## Calculated effective hole mass and minimum direct gap of crystals that contain tellurium

For 6 crystals that contain tellurium, the effective hole mass and minimum direct gap were calculated with PBE+D3. The calculations were run in CP2K, and the results are collected in the table below. Each crystal structure had first been relaxed using PBEsol. The mean atomic mass requires no calculation of the crystal. It is fixed by the composition.

```
crystal,hole mass (mₑ),mean atomic mass (u),minimum direct gap (eV)
Mg2ZnHg2Te5 (Cm),0.171,115.3,0.7
MgZn4CdTe6 (C2),0.217,97.0,1.3
Mg2Zn2Te3Se (Pm),0.267,80.1,0.8
SiTeO4 (Cmmm),0.506,36.6,1.0
GeTeO4 (Cmmm),0.565,44.0,1.7
SnTeO4 (Cmmm),0.644,51.7,1.8
```

A larger effective hole mass usually goes together with a larger minimum direct gap in this table. The tendency does not hold for Mg2Zn2Te3Se and MgZn4CdTe6. Of the two, Mg2Zn2Te3Se has the larger effective hole mass, at 0.267 mₑ compared with 0.217 mₑ. Its minimum direct gap, however, is smaller: 0.8 eV compared with 1.3 eV.